**Titanium vacancies: calculated maximum atomic spin moment and maximum shift of a host atom**

Using PBE within the unnamed code, we calculated the maximum atomic spin moment and maximum shift of a host atom of 14 titanium vacancies. The results are collected in the table.

```
crystal      crystal structure                                                                 defect  max. spin moment of an atom (μB)  max. shift of a host atom (Å)
Ti2VWO8                   Cmm2                             Ti vacancy (site 1 of 2), cell of 23 atoms                             1.119                          0.332
Ba2TiPbO6                 P4mm                                           Ti vacancy, cell of 39 atoms                             0.859                          0.237
NaTi2BiO6                   R3                             Ti vacancy (6-fold site), cell of 29 atoms                             0.764                          0.618
TiSiO4                      P2                             Ti vacancy (site 2 of 2), cell of 35 atoms                             0.739                          0.441
TiO2                     Fd-3m                                           Ti vacancy, cell of 23 atoms                             0.672                          0.025
Ba4Ti2PtO10               Cmce                                           Ti vacancy, cell of 33 atoms                             0.616                          0.615
Ti6AgAu                  Fm-3m                                           Ti vacancy, cell of 31 atoms                             0.583                          0.098
TiVO4                       Pc                                           Ti vacancy, cell of 35 atoms                             0.576                          0.453
ZrTi3O8                   C222                             Ti vacancy (site 1 of 2), cell of 35 atoms                             0.542                          1.405
TiCoSb            half-Heusler                                           Ti vacancy, cell of 23 atoms                             0.534                          0.025
BaTiO3                    Cmm2  Ti vacancy, +2.4% biaxial strain in the (110) plane, cell of 29 atoms                             0.459                          0.470
YTiSi                   P4/nmm                                           Ti vacancy, cell of 23 atoms                             0.357                          0.129
Mg2TiO4                 spinel                                           Ti vacancy, cell of 27 atoms                             0.033                          0.323
Ti3WO8                    Cmmm                             Ti vacancy (site 1 of 2), cell of 23 atoms                             0.000                          0.217
```

For the 11 entries that contain oxygen, the mean maximum shift of a host atom amounts to 0.467 Å, as against 0.084 Å for the rest. The present results reveal no clear association between maximum shift of a host atom and maximum atomic spin moment.